**The lattice parameter a and density of states near the Fermi level of crystals of space group I4/mmm that contain niobium**

The following table gives calculated values for 7 crystals of space group I4/mmm that contain niobium: the lattice parameter a and density of states near the Fermi level, obtained with optB88-vdW in CP2K 2026.2.

| crystal | a (Å) | DOS within 0.2 eV of the Fermi level (states/eV per atom) |
|---|---|---|
| Nb2Mo3 | 3.22 | 0.546 |
| Hf2Nb2C3 | 4.56 | 0.644 |
| Nb2W2C3 | 4.37 | 0.520 |
| Nb2Si2C3 | 4.26 | 0.507 |
| NbAu2 | 3.48 | 0.795 |
| Nb2W3 | 3.22 | 0.536 |
| Ta3Nb2 | 3.31 | 1.441 |

If we take only the 3 crystals that contain carbon, the mean lattice parameter a is 4.40 Å. The crystals outside this group give a mean of 3.31 Å. In this table, the lattice parameter a and the density of states near the Fermi level show no clear relation to each other.